# Results for crystals of space group I4/mmm: c-axis phonon-limited resistivity at 300 K, Fermi velocity and electron mean free path at 300 K

Calculations with r2SCAN in the unnamed plane-wave code give the c-axis phonon-limited resistivity at 300 K, Fermi velocity and electron mean free path at 300 K for each of the 13 crystals of space group I4/mmm in the table.

```
crystal,c-axis phonon-limited resistivity at 300 K (μΩ cm),mean Fermi velocity (×10⁵ m/s),electron mean free path at 300 K (nm)
Ag3Au,2.43,13.3,39
Cu2Pd,1.85,9.1,51
LuAu2,7.19,7.5,20
VW2,4.97,6.9,20
NiCu3,2.05,5.7,37
Ta2W,15.81,5.4,7
ScCu2,14.57,5.3,12
TiAl3,10.10,5.0,16
CuPt2,11.93,3.7,8
Ti2Cu,28.08,3.6,7
PdPt2,10.89,3.4,6
CuRh2,14.16,3.3,4
Pd3Pt,14.92,2.7,5
```

On the whole, the Fermi velocity and the electron mean free path at 300 K rise together: where the Fermi velocity is higher, the electron mean free path at 300 K is mostly longer too. The trend does not hold for Ta2W and TiAl3. Although Ta2W has the higher Fermi velocity, 5.4 ×10⁵ m/s compared with 5.0 ×10⁵ m/s, its electron mean free path at 300 K of 7 nm is shorter than that of TiAl3, 16 nm. The 3 crystals that contain platinum have a mean Fermi velocity of 3.3 ×10⁵ m/s. For the others, the mean is 6.5 ×10⁵ m/s.